**Tabulated density, lattice parameter b, lattice parameter c and band gap for crystals of space group Amm2**

The table below lists the density, lattice parameter b, lattice parameter c and band gap of 8 crystals of space group Amm2. All values were calculated with PBEsol+D3 using GPAW 26.7.0.

| crystal | density (g/cm³) | b (Å) | c (Å) | band gap (eV) |
|---|---|---|---|---|
| SiGe6Pb | 5.740 | 8.190 | 11.624 | 0.0 |
| AlB3Sb4 | 5.599 | 7.746 | 10.983 | 0.0 |
| Ga4Sb3As | 5.593 | 8.455 | 11.952 | 0.0 |
| AlB3As4 | 4.739 | 7.106 | 10.114 | 0.3 |
| Al4Sb3As | 4.198 | 8.499 | 12.014 | 0.5 |
| Al2Ga2AsP3 | 3.599 | 7.787 | 10.987 | 1.2 |
| AlB3N4 | 3.436 | 5.403 | 7.710 | 3.0 |
| AlB3P4 | 2.798 | 6.773 | 9.651 | 0.2 |

The band gap tends to be smaller where the density is higher. An exception is provided by Al4Sb3As and AlB3P4. The density is higher for Al4Sb3As, at 4.198 g/cm³ compared with 2.798 g/cm³, yet the band gap of Al4Sb3As is larger, at 0.5 eV compared with 0.2 eV. Averaged over the 3 crystals that contain antimony, the density amounts to 5.130 g/cm³. For the rest of the table the corresponding mean is 4.062 g/cm³.